## Computed electron affinity, ionisation energy and minimum direct gap for films that contain lanthanum

For 6 films that contain lanthanum, the table gives the electron affinity, ionisation energy and minimum direct gap obtained from HSE06 calculations in the unnamed code. Relaxation of the crystal structures had been done beforehand with r2SCAN.

```
crystal        crystal structure    film  electron affinity (eV)  ionisation energy (eV)  minimum direct gap (eV)
LaNiBi(110)         half-Heusler   4.7 Å                     2.4                   3.404                    1.022
LaAlO3(11-20)               R-3c  10.7 Å                     2.0                   7.160                    5.199
LaYO3(11-20)               P-3m1   7.5 Å                     1.1                   4.938                    3.877
La2SbTe3(100)             P4/nmm   8.8 Å                     4.3                   4.919                    0.630
La3LuO6(010)                  Cm   7.7 Å                     1.0                   4.889                    3.856
KLaTiO4(100)              P4/nmm   7.6 Å                     1.0                   5.428                    4.422
```

At 5.199 eV, the minimum direct gap of LaAlO3(11-20) is the largest in the set. That of La2SbTe3(100), 0.630 eV, is the smallest. The ionisation energy and the minimum direct gap tend to rise together: crystals with a higher ionisation energy mostly show a larger minimum direct gap. Compare La2SbTe3(100) and LaNiBi(110). Although the ionisation energy of La2SbTe3(100) is higher (4.919 eV against 3.404 eV), its minimum direct gap (0.630 eV) is smaller than the 1.022 eV of LaNiBi(110). La2SbTe3(100) and La3LuO6(010) have nearly the same ionisation energy (4.919 eV and 4.889 eV) but clearly different minimum direct gaps: 0.630 eV and 3.856 eV.